Computed ionisation energy and band gap of films with (110) faces

We calculated the ionisation energy and band gap of 9 films with (110) faces with LDA in Quantum ESPRESSO, and the table collects the results.

| crystal | crystal structure | film | ionisation energy (eV) | band gap (eV) |
|---|---|---|---|---|
| KNa2TlH4(110) | – | 10 Å, Tl at the surface | 3.696 | 1.392 |
| In2SbP(110) | – | 9 Å, P at the surface | 5.052 | 0.503 |
| KNa2AgH4(110) | – | 10 Å, Ag at the surface | 4.319 | 0.961 |
| BP(110) | – | 8 Å, P at the surface | 5.823 | 0.380 |
| TiO2(110) | I4_1/amd | 5.3 Å | 7.511 | 2.853 |
| Al2Ga3N5(110) | – | 8 Å, Al at the surface | 5.578 | 1.646 |
| InP(110) | zinc blende | 6.2 Å | 5.357 | 0.433 |
| ScAlN2(110) | P4/mmm | 6.4 Å | 3.831 | 1.297 |
| PbSe(110) | rock salt | 8.7 Å | 4.815 | 0.907 |

TiO2(110) has the highest ionisation energy in the table, 7.511 eV, and KNa2TlH4(110) the lowest, 3.696 eV. Sorting the crystals by ionisation energy gives no clear pattern in their band gap.